For this report I calculated the minimum optical phonon frequency, maximum zone-centre phonon frequency without LO shift and formation energy of 10 crystals that contain titanium with SevenNet-l3i5, using SevenNet, and the results are collected in the table. The column with the mean atomic mass only depends on the formula, so it is not a calculated result.

| crystal | structure | min. optical phonon at Γ (cm⁻¹) | max. phonon at Γ, no LO shift (cm⁻¹) | mean atomic mass (u) | formation energy (eV/atom) |
|---|---|---|---|---|---|
| HfTiN2 | P-6m2 | 163.7 | 738.58 | 63.59 | -1.6928 |
| CaSc2TiO6 | R3 | 153.2 | 647.96 | 27.39 | -3.2942 |
| LiTi2AlO6 | Pmm2 | -43.7 | 938.54 | 22.57 | -2.7199 |
| HfTi2Pb3S9 | Cmmm | -107.0 | 459.41 | 78.96 | -0.8766 |
| ZrTiSn2O6 | Amm2 | -116.3 | 833.10 | 47.25 | -2.3179 |
| Sr3HfTiO7 | I4mm | -182.8 | 666.33 | 50.10 | -3.1683 |
| Ti2SnPb3O9 | P4/mmm | -204.2 | 728.50 | 65.34 | -1.9711 |
| TiSn3O6 | P4/mmm | -219.6 | 736.85 | 50.00 | -1.7120 |
| Sr2ZrTiO6 | Pmna | -229.2 | 843.25 | 41.03 | -3.1681 |
| Ti3SiO4 | Imm2 | -258.3 | 556.17 | 29.46 | -2.1068 |

The formation energy ranges from -3.2942 eV/atom for CaSc2TiO6 to -0.8766 eV/atom for HfTi2Pb3S9. There is a rough trend in the table. The crystals with a higher formation energy usually also have a higher mean atomic mass. For Ti3SiO4 and Sr3HfTiO7, the relation is reversed. The formation energy of Ti3SiO4 is higher (-2.1068 eV/atom against -3.1683 eV/atom), but its mean atomic mass is lower (29.46 u against 50.10 u). The negative entries among the phonon frequencies are imaginary frequencies. Their presence tells me that this form of the structure is not stable. Not all of these crystals are necessarily possible to make, and calculations like mine cannot show which are. Some exist only on paper.